Crystals of space group C2/m that contain oxygen and their calculated Debye temperature, bulk modulus and formation energy

For 12 crystals of space group C2/m that contain oxygen we calculated the Debye temperature, bulk modulus and formation energy with MACE-MPA-0 in MACE 0.3.16, and the table collects the results.

```
crystal      elastic Debye temperature (K)  bulk modulus (GPa)  formation energy (eV/atom)
ScGa4In3O12                          500.1                 162                     −2.1128
Hf2Ta3O10                            415.2                 289                     −2.9814
CuSnO3                               344.5                  86                     −1.2620
CaZnO2                               483.0                 111                     −2.2392
AlInCu2O4                            439.3                 141                     −1.6795
Mg2Al3GaO8                           809.5                 190                     −2.8744
Cd2Sn3O8                             324.7                 105                     −1.6289
SrRuO3                               238.2                 115                     −1.8917
Al4SiO8                              863.4                 187                     −3.0769
Mg4ZrSiO8                            667.6                 143                     −2.8986
GeSn3O8                              550.3                 182                     −1.7906
SiGeSn2O8                            656.3                 206                     −1.9684
```

Roughly speaking, the crystals with the higher bulk modulus are the ones with the lower formation energy, though there are exceptions. GeSn3O8 and CaZnO2 go against the trend. GeSn3O8 has the higher bulk modulus of the two (182 GPa versus 111 GPa), but its formation energy of −1.7906 eV/atom is higher than the −2.2392 eV/atom we get for CaZnO2. The formation energy is highest for CuSnO3 (−1.2620 eV/atom) and lowest for Al4SiO8 (−3.0769 eV/atom). The 4 crystals that contain tin have a mean formation energy of −1.6625 eV/atom. For the rest, the mean is −2.4693 eV/atom. AlInCu2O4 and Mg4ZrSiO8 have nearly the same bulk modulus, 141 GPa and 143 GPa, but their formation energy differs clearly: −1.6795 eV/atom against −2.8986 eV/atom.